Point defects in crystals that contain sulfur compared by change in volume per atom, substitution energy and distance to the site's neighbours

For 19 point defects in crystals that contain sulfur, the change in volume per atom, substitution energy and distance to the site's neighbours listed here come from calculations with r2SCAN, carried out in the unnamed code.

| crystal | crystal structure | defect | change in volume (%) | substitution energy (eV) | mean distance to neighbours (Å) |
|---|---|---|---|---|---|
| CuAsS | Pnma | P-doped, cell of 48 atoms | -0.631 | -0.1 | 2.2978 |
| GeSnSeS3 | P1 | Cl-doped, cell of 36 atoms | 1.586 | 0.2 | 2.6401 |
| La2SeS | P4/mmm | Te-doped, cell of 32 atoms | 1.982 | 1.3 | 3.1849 |
| AgSbS | Pnma | P-doped, cell of 24 atoms | -0.538 | 1.1 | 2.4357 |
| BaAl2Se2S2 | Cccm | P-doped, cell of 28 atoms | 0.397 | 3.0 | 2.3538 |
| Ag2HgSnSe2S2 | C2 | Te-doped, cell of 32 atoms | 1.070 | 0.3 | 2.7888 |
| SiS2 | I-42d | Sn-doped, cell of 48 atoms | 1.759 | 1.0 | 2.4034 |
| CdSbS2Br | C2/m | Bi-doped, cell of 30 atoms | 3.523 | 1.8 | 2.8480 |
| LiScS2 | R-3m | O-doped, cell of 52 atoms | -0.742 | -1.9 | 2.5962 |
| ZnS | P6_3mc | Si-doped, cell of 48 atoms | 0.578 | 4.8 | 2.4075 |
| GeS2 | I-42d | In-doped, cell of 48 atoms | 0.480 | 0.8 | 2.4622 |
| Cd3SeS2 | P-3m1 | As-doped, cell of 24 atoms | 1.005 | 2.2 | 2.7623 |
| Cu2ZnSnS4 | I-42m | O-doped, cell of 32 atoms | -2.469 | -0.4 | 2.1304 |
| SrAlGaS4 | P4/nbm | Hg-doped, cell of 28 atoms | 0.639 | 4.8 | 2.5010 |
| ReMoTe2S2 | Imm2 | Cl-doped, cell of 24 atoms | -0.264 | 0.6 | 2.3981 |
| Zn5Se2S3 | I-4m2 | Ga-doped, cell of 50 atoms | 0.984 | 1.8 | 2.4569 |
| Mg2ZnCd2S5 | Imm2 | Te-doped, cell of 30 atoms | 2.523 | 1.2 | 2.7408 |
| InAg2BiS4 | Pmn2_1 | Sn-doped, cell of 32 atoms | 0.592 | 1.3 | 2.5254 |
| SnS2 | Fd-3m | Ru-doped, cell of 24 atoms | -1.456 | 0.7 | 2.4022 |

O-doped Cu2ZnSnS4 has the smallest change in volume per atom in the table (-2.469 %), and Bi-doped CdSbS2Br the largest (3.523 %). There is a general trend linking the two properties. Crystals whose distance to the site's neighbours is larger mostly have a change in volume per atom that is larger too. Not every crystal follows suit. Although O-doped LiScS2 exceeds Sn-doped SiS2 in distance to the site's neighbours, with 2.5962 Å against 2.4034 Å, its change in volume per atom of -0.742 % is smaller than that of Sn-doped SiS2, which is 1.759 %. Averaged over the 3 crystals that contain cadmium, the change in volume per atom comes to 2.350 %. The remaining crystals average 0.248 %. These are neutral defects, and their energies are measured against the pure elements with which atoms are exchanged.